Here we look at 12 point defects in crystals that contain sulfur. For each one, the density of states near the Fermi level and defect formation energy were computed with rev-vdW-DF2, using Quantum ESPRESSO 7.5, and the results are collected in the table.

| crystal | crystal structure | defect | DOS within 0.4 eV of the Fermi level (states/eV per atom) | defect formation energy (eV) |
|---|---|---|---|---|
| TaMoSeS3 | P3m1 | Ta vacancy, cell of 23 atoms | 0.32 | 5.37 |
| TaWS4 | P-6m2 | Ta vacancy, cell of 23 atoms | 0.28 | 5.30 |
| Nb2Mo2Se7S | P3m1 | Mo-on-Se antisite (site 1 of 7), cell of 36 atoms | 0.53 | 4.72 |
| Hf2Te2SeS | P3m1 | Hf vacancy (3-fold site), cell of 23 atoms | 0.24 | 4.45 |
| NbMoSe3S | P3m1 | Nb vacancy, cell of 23 atoms | 0.25 | 3.92 |
| Nb2WMoS8 | Pmm2 | Mo-on-S antisite (site 2 of 4), cell of 24 atoms | 0.46 | 3.79 |
| TiMoSeS3 | P3m1 | Mo-on-Se antisite (next to 3 Mo), cell of 36 atoms | 0.47 | 3.61 |
| TiMo3S8 | P-6m2 | S vacancy (site 4 of 4), cell of 35 atoms | 0.20 | 3.27 |
| TaMo3Se4S4 | P3m1 | Se vacancy (site 2 of 4), cell of 35 atoms | 0.25 | 2.86 |
| ReMoSn2S8 | Pmm2 | S interstitial, cell of 25 atoms | 0.33 | 0.70 |
| NbMoSe2S2 | P-6m2 | Mo-on-Nb antisite, cell of 24 atoms | 0.46 | 0.58 |
| TaMoS4 | P-6m2 | H interstitial, cell of 25 atoms | 0.25 | -0.44 |

Start by finding the ends of the range. The Ta vacancy in TaMoSeS3 has the highest defect formation energy in the table, 5.37 eV, and the H interstitial in TaMoS4 has the lowest defect formation energy, -0.44 eV. If you look for a link between defect formation energy and density of states near the Fermi level here, you will not find a clear one.

The defect energies are for neutral defects, with atoms exchanged with the pure elements.